Results for crystals of space group R-3m: net spin moments per atom

Using FLEUR MaX-R8.1 at the WC level, I obtained the net spin moments per atom of 16 crystals of space group R-3m, as listed below. All structures were first relaxed with PBEsol, and I used them as they were. Unlike the other columns, the mean atomic mass comes from the formula and not from any calculation.

```
crystal     net moment per atom (μB)  mean atomic mass (u)
Li4Co3NiO8                     0.062                  24.5
CuCrO2                         0.750                  36.9
ZrCrN2                         0.503                  42.8
Ga2Fe4Co                       1.217                  60.3
NiCu                           0.000                  61.1
CoCu                           0.760                  61.2
Co4Rh                          1.433                  67.7
Ta2CrC2                        0.269                  87.6
CoNiW2Si2                      0.235                  90.2
Zr2FePd3                       0.259                  92.9
Ni3Au                          0.432                  93.3
MnFeCo3Pt3                     1.456                 109.1
KNdTe2                         0.750                 109.6
RbNdTe2                        0.750                 121.2
CoIr                           0.000                 125.6
CsNdTe2                        0.750                 133.1
```

No clear tendency links the mean atomic mass to the net spin moment per atom among these crystals. For CoCu the net spin moment per atom is 0.760 μB, for CsNdTe2 it is 0.750 μB, nearly the same value. The mean atomic mass, in contrast, is 61.2 u for CoCu and 133.1 u for CsNdTe2.